The longitudinal speed of sound, transverse speed of sound and Young's modulus of 13 crystals of space group Pmmm were obtained from PET-OMat-S calculations performed with UPET 0.3.1 and are collected in the table.

| crystal | longitudinal speed of sound (km/s) | transverse speed of sound (km/s) | Young's modulus (GPa) |
|---|---|---|---|
| CaLaSn5Pb | 3.133 | 1.6 | 49 |
| NiIrW2 | 4.934 | 2.5 | 303 |
| LiLaPbP2 | 3.620 | 1.7 | 49 |
| TiTaCoRu | 5.259 | 2.6 | 193 |
| SrCaAsCl | 4.471 | 2.7 | 59 |
| LiLaCdAs2 | 3.873 | 2.1 | 71 |
| NiCuIrMo | 5.114 | 2.4 | 198 |
| Ta3NbSi4 | 5.050 | 2.5 | 162 |
| Ti2TaNbAl12 | 7.102 | 4.4 | 207 |
| CoAgPdPt | 4.125 | 2.1 | 146 |
| IrRuWMo | 5.596 | 3.0 | 374 |
| FeCoNi2Pt4 | 4.421 | 2.6 | 266 |
| LiLaCdP2 | 4.376 | 2.5 | 82 |

A higher transverse speed of sound is, in most cases, accompanied by a higher longitudinal speed of sound. FeCoNi2Pt4 goes against this: its transverse speed of sound is higher than that of NiCuIrMo (2.6 km/s against 2.4 km/s), yet its longitudinal speed of sound is lower (4.421 km/s against 5.114 km/s).